Calculated effective electron mass, electronic permittivity, band gap and volume per atom: crystals that contain tin

11 crystals that contain tin, effective electron mass, electronic permittivity, band gap and volume per atom. All values calculated with r2SCAN+D3(BJ)-ATM in the unnamed code. Not all of these crystals are known to be makeable. Calculations of this kind cannot show this, and some exist only on paper.

| crystal | electron mass (mₑ) | electronic relative permittivity | band gap (eV) | volume per atom (Å³) |
|---|---|---|---|---|
| Cs2SnF6 (Fm-3m) | 0.69 | 2.1 | 6.8 | 20.97 |
| Mg4SiSnO8 (F-43m) | 0.36 | 3.2 | 4.0 | 10.30 |
| Mg3ZnSiSnO8 (R3m) | 0.33 | 3.4 | 3.1 | 10.37 |
| Mg2Zn2SiSnO8 (Imm2) | 0.31 | 3.6 | 2.7 | 10.44 |
| SiGeSn2O8 (I-4m2) | 0.25 | 3.8 | 2.6 | 10.94 |
| MgZn3SiSnO8 (R3m) | 0.29 | 3.8 | 2.3 | 10.50 |
| Sr2HfSnO6 (Fm-3m) | 0.36 | 3.9 | 4.9 | 13.58 |
| Hf2SiSnO8 (I-4m2) | 0.58 | 4.0 | 4.2 | 11.89 |
| Zn2SiSnO6 (R3) | 0.28 | 4.0 | 2.9 | 9.74 |
| Zn4SiSnO8 (F-43m) | 0.27 | 4.1 | 2.1 | 10.56 |
| MgCdSn2P4 (I-4) | 0.13 | 9.2 | 1.4 | 24.96 |

Of the crystals listed, Cs2SnF6 has the largest band gap and MgCdSn2P4 the smallest. The table shows a tendency toward a larger band gap in crystals with a larger effective electron mass. Against the tendency: effective electron mass 0.31 mₑ for Mg2Zn2SiSnO8 and 0.28 mₑ for Zn2SiSnO6, band gap 2.7 eV and 2.9 eV. The band gap of Mg2Zn2SiSnO8 is thus smaller despite its larger effective electron mass. Crystals that contain silicon (8 of them) average 3.0 eV in band gap. The remaining crystals average 4.4 eV.